Listed below are the outward shift of the neighbours and maximum shift of a host atom of 20 oxygen vacancies, as calculated with PET-OMat-S using UPET.

\begin{tabular}{lrrrr}
\hline
crystal & crystal structure & defect & mean outward shift of neighbours (Å) & max. shift of a host atom (Å) \\
\hline
CaCrO4 & I4\_1/amd & O vacancy, cell of 35 atoms & 0.7 & 0.710 \\
TaVO5 & Pnma & O vacancy (site 1 of 4), cell of 27 atoms & 0.4 & 0.405 \\
VSnO4 & Cmmm & O vacancy (next to 1 Sn and 2 V), cell of 23 atoms & 0.3 & 0.358 \\
Ti3VO8 & C2/m & O vacancy (site 1 of 3), cell of 35 atoms & 0.2 & 0.298 \\
MoPbO4 & I4\_1/a & O vacancy, cell of 23 atoms & 0.2 & 0.802 \\
NaLiNb2O6 & R3 & O vacancy (4-fold site), cell of 39 atoms & 0.1 & 0.203 \\
HfO2 & – & O vacancy, sheet, cell of 35 atoms & 0.1 & 0.098 \\
TaNbO5 & P2/m & O vacancy (site 2 of 6), cell of 27 atoms & 0.1 & 0.321 \\
La2O3 & P-3m1 & O vacancy (4-fold site), −1\% biaxial strain in the (0001) plane, cell of 29 atoms & 0.1 & 0.182 \\
LaGd3O6 & Pm & O vacancy (site 3 of 6), cell of 29 atoms & 0.0 & 0.121 \\
MgGeO3 & Cmcm & O vacancy (4-fold site), cell of 29 atoms & 0.0 & 0.397 \\
Si3GeO8 & C2/m & O vacancy (site 3 of 3), cell of 35 atoms & 0.0 & 0.252 \\
SrWO4 & I4\_1/a & O vacancy, cell of 23 atoms & 0.0 & 0.594 \\
YAl3O6 & C2/m & O vacancy (next to 3 Al), cell of 29 atoms & -0.1 & 0.548 \\
IrWO5 & Amm2 & O vacancy (next to 2 Ir and 1 W), cell of 27 atoms & -0.1 & 0.225 \\
NaCaSiHO4 & P2\_1 & O vacancy (site 1 of 4), cell of 31 atoms & -0.2 & 0.410 \\
Zn5CoO6 & Cm & O vacancy (site 2 of 6), cell of 35 atoms & -0.2 & 0.278 \\
Si2GeSnO8 & Pmmm & O vacancy (next to 1 O, 2 Si and 1 Sn), cell of 35 atoms & -0.2 & 0.842 \\
IrRuW2O8 & Cmm2 & O vacancy (site 1 of 4), cell of 23 atoms & -0.3 & 0.466 \\
Cu2O & Pn-3m & O vacancy, cell of 23 atoms & -0.3 & 0.320 \\
\hline
\end{tabular}

The maximum shift of a host atom does not follow the outward shift of the neighbours in any clear way for these crystals. The largest maximum shift of a host atom in the table is found for the O vacancy in Si2GeSnO8, at 0.842 Å, and the smallest for the O vacancy in HfO2, at 0.098 Å.